Films with (11-20) faces that contain oxygen: electron affinity and minimum direct gap

GPAW 26.7.0 was used with HSE06@PBE to calculate the electron affinity and minimum direct gap of the 9 films with (11-20) faces that contain oxygen tabulated below. Before these calculations, all geometries had been optimised using PBE.

| crystal | crystal structure | film | electron affinity (eV) | minimum direct gap (eV) |
|---|---|---|---|---|
| LiTaO3(11-20) | R-3 | 5.3 Å | 2.373 | 5.935 |
| LaYO3(11-20) | P3m1 | 5.7 Å | 1.182 | 4.007 |
| CdMoSnO6(11-20) | P312 | 10.7 Å | 4.969 | 3.775 |
| MgZn3O4(11-20) | P3m1 | 8.2 Å | 3.986 | 3.354 |
| RbLaO2(11-20) | R-3m | 5.6 Å | 1.157 | 2.706 |
| AlAgO2(11-20) | R-3m | 7.3 Å | 3.635 | 2.667 |
| Li2NbBiO6(11-20) | R-3 | 5.3 Å | 5.434 | 2.603 |
| KBiO3(11-20) | R-3c | 6.0 Å | 5.807 | 1.267 |
| LiBiO3(11-20) | R-3c | 10.9 Å | 7.614 | 1.088 |

The largest electron affinity in the table belongs to LiBiO3(11-20) (7.614 eV), and the smallest to RbLaO2(11-20) (1.157 eV). As a rule, though not without exception, a larger minimum direct gap is accompanied by a smaller electron affinity in this set. One counter-example is LiTaO3(11-20), whose minimum direct gap of 5.935 eV is larger than the 2.706 eV of RbLaO2(11-20). Even so, its electron affinity is larger, at 2.373 eV compared with 1.157 eV. CdMoSnO6(11-20) is a further exception: its minimum direct gap of 3.775 eV is larger than the 2.667 eV of AlAgO2(11-20), yet its electron affinity of 4.969 eV is larger than that of AlAgO2(11-20) (3.635 eV).